## Films that contain zinc: band gap and electron affinity

This table reports calculated band gap and electron affinity for 7 films that contain zinc. The calculations were made with PBEsol in the unnamed code.

```
crystal          crystal structure    film  band gap (eV)  electron affinity (eV)
ZnTe(110)              zinc blende  13.0 Å           1.66                     3.5
ScZnGaO4(11-20)                R3m   4.9 Å           2.52                     3.3
SrZnO2(010)                   Pnma   5.0 Å           1.19                     2.9
ZnSnF6(10-10)                  R-3   6.0 Å           2.51                     6.1
ZnHgSe2(100)                Pna2_1  10.7 Å           0.85                     4.6
MgZnHgTe3(100)                Imm2  11.2 Å           1.19                     4.0
ZnSe(11-20)               wurtzite   6.0 Å           2.32                     3.6
```

Sorting the crystals by electron affinity does not bring their band gaps into any recognizable pattern.